The table below gives the minimum optical phonon frequency and band gap of 13 crystals that contain oxygen, all calculated with PBE in the unnamed code.

\begin{tabular}{lrrr}
\hline
crystal & structure & min. optical phonon at Γ (cm⁻¹) & band gap (eV) \\
\hline
BeO & P4\_2/mnm & 187 & 7.083 \\
LaLuAl2O6 & R32 & -110 & 4.825 \\
SrWO4 & I4\_1/a & 74 & 4.448 \\
SrCaHf2O6 & I-42m & -130 & 4.194 \\
Ca2Sc2O5 & Ima2 & -102 & 3.654 \\
Sr2ZrHfO6 & Fm-3m & -169 & 3.527 \\
Ba2CaTeO6 & I4/m & 10 & 3.105 \\
Sr2ZrTiO6 & Amm2 & 67 & 2.928 \\
KNbO3 & Amm2 & 42 & 2.236 \\
MgGaInO4 & R3m & 98 & 1.953 \\
ZrTi2Pb3O9 & P4mm & 28 & 1.891 \\
LiAuO & I4/mmm & 56 & 0.991 \\
NbRuO4 & Cmmm & -156 & 0.000 \\
\hline
\end{tabular}

The minimum optical phonon frequency is highest for BeO (187 cm⁻¹) and lowest for Sr2ZrHfO6 (-169 cm⁻¹). The band gap does not follow the minimum optical phonon frequency in any clear way in this set.

A negative entry among the phonon frequencies is how the table marks an imaginary frequency, and it means the structure is not stable as given.